### Density of states near the Fermi level and volume per atom across a set of crystals that contain tin

Using TPSS calculations run in VASP 6.6.1, the density of states near the Fermi level and volume per atom were determined for 19 crystals that contain tin. The results are shown below.

| crystal | DOS within 0.2 eV of the Fermi level (states/eV per atom) | volume per atom (Å³) |
|---|---|---|
| K2WSnO6 (P4/mmm) | 0.087 | 13.1 |
| Be2Sn (antifluorite) | 0.176 | 16.4 |
| Li2AuSn (F-43m) | 0.254 | 17.2 |
| MnAg2Sn (Heusler) | 0.316 | 18.1 |
| Si2Ge2SnC (Imm2) | 0.237 | 19.5 |
| MgCuSn (half-Heusler) | 0.338 | 19.8 |
| Si4GeSn2C (Cm) | 0.116 | 21.2 |
| AgSn (CsCl type) | 0.354 | 21.8 |
| LiAuSn2 (P-3m1) | 0.355 | 22.6 |
| AgSn2 (I4/mmm) | 0.395 | 23.4 |
| AuSn2 (I4/mmm) | 0.348 | 23.4 |
| RuSnAs2 (R3m) | 0.621 | 24.4 |
| In2AgSn2 (Fmm2) | 0.468 | 24.5 |
| Ge7Sn (Cm) | 0.036 | 25.2 |
| Si4GeSn3 (P2) | 0.029 | 26.0 |
| Ge3Sn (P-4m2) | 0.058 | 26.7 |
| LaSn3 (Cu3Au type) | 0.591 | 27.2 |
| Ge3SnPb2 (I-4m2) | 0.143 | 31.9 |
| CaSn2Sb2 (P-3m1) | 0.542 | 32.2 |

Neither a rising nor a falling tendency of the density of states near the Fermi level with the volume per atom can be made out in these data. Ge3Sn and LaSn3 have almost the same volume per atom, 26.7 Å³ and 27.2 Å³, yet their values of the density of states near the Fermi level differ clearly, at 0.058 states/eV per atom and 0.591 states/eV per atom. The two ends of the range in density of states near the Fermi level are marked by RuSnAs2, with 0.621 states/eV per atom, and by Si4GeSn3, with 0.029 states/eV per atom. Separating the table into the 6 crystals that contain germanium and the rest gives mean values of the density of states near the Fermi level of 0.103 states/eV per atom and 0.373 states/eV per atom respectively.